For 6 crystals of three elements I computed minimum direct gap and effective hole mass at the LDA (VWN) level in FLEUR MaX-R8.1. The table gives the values. The geometries had been relaxed with rVV10 before I ran these calculations. The mean atomic mass is given by the formula and was not part of the calculations.

```
crystal    structure  minimum direct gap (eV)  hole mass (mₑ)  mean atomic mass (u)
Sc2Ge2S5       P-3m1                    0.949           0.631                  43.9
Mo2SeS3         P3m1                    1.149           0.838                  61.2
GeSnS2        Pmn2_1                    1.175           0.362                  63.9
Hf3TiS8        P-3m1                    0.386           0.733                  70.0
Sc2Ge2Se5      P-3m1                    0.757           0.682                  70.0
In2ICl          Amm2                    1.207           0.337                  98.0
```

The largest effective hole mass in the table belongs to Mo2SeS3 (0.838 mₑ), the smallest to In2ICl (0.337 mₑ). As a rule, the minimum direct gap is smaller where the effective hole mass is larger, though not in every case. An exception is Mo2SeS3: its effective hole mass (0.838 mₑ) is larger than that of Sc2Ge2Se5 (0.682 mₑ), yet its minimum direct gap (1.149 eV) is larger than that of Sc2Ge2Se5 (0.757 eV).